Calculated formation energy and Young's modulus for crystals of space group Imm2

The following table gathers the formation energy and Young's modulus of 8 crystals of space group Imm2. All values come from calculations with SevenNet-0, carried out in SevenNet.

| crystal | formation energy (eV/atom) | Young's modulus (GPa) |
|---|---|---|
| TaW3Si7Ge | -0.36 | 160.0 |
| Cd3Cu4O7 | -0.69 | 65.9 |
| AlGa3InN5 | -0.55 | 209.0 |
| NbW3Si7Ge | -0.38 | 155.9 |
| TiAu3Pt5 | -0.31 | 87.5 |
| Ba3SrBiSb | -0.92 | 24.4 |
| VW3Si7Ge | -0.37 | 169.1 |
| Ga2InSb3 | -0.13 | 36.9 |

In the table, AlGa3InN5 has the highest Young's modulus and Ba3SrBiSb the lowest, with values of 209.0 GPa and 24.4 GPa respectively. Within this set of crystals, the Young's modulus and the formation energy vary without any clear connection between them. Averaging over the 3 crystals that contain germanium, we obtain a Young's modulus of 161.7 GPa, whereas the rest of the table gives 84.7 GPa.